### Table of mean nearest-neighbour distance and surface energy for films with (100) faces

For 12 films with (100) faces, the table gives the mean nearest-neighbour distance and surface energy as we calculate them with MACE-MPA-0, using MACE.

```
crystal	crystal structure	film	mean nearest-neighbour distance (Å)	surface energy (J/m²)
Ga2O3(100)	C2/m	18.2 Å	1.8841	0.444
Al4GaSb5(100)	Imm2	4.4 Å	2.6520	0.446
Ta2O5(100)	Cmmm	3.9 Å	1.8918	0.539
PtBi2(100)	I4/mmm	5.1 Å	2.8652	0.559
Al5SbAs4(100)	I-4m2	6.1 Å	2.4685	0.593
Cu2As(100)	P4/nmm	7.5 Å	2.4734	0.718
HfGeSe(100)	P4/nmm	7.4 Å	2.6718	1.141
PtIrSiGe(100)	Pmn2_1	7.2 Å	2.4066	1.472
OsO2(100)	rutile	11.2 Å	1.9525	1.751
Fe3Co2Ni(100)	Cmmm	5.8 Å	2.4310	2.236
AlCoRu(100)	I4mm	4.3 Å	2.4622	2.438
V3B4(100)	Immm	4.4 Å	1.9213	3.637
```

For these crystals, the surface energy tells us little about the mean nearest-neighbour distance: the two show no clear relation. With almost equal surface energy, 0.444 J/m² for Ga2O3(100) and 0.446 J/m² for Al4GaSb5(100), the two crystals still differ clearly in mean nearest-neighbour distance (1.8841 Å and 2.6520 Å).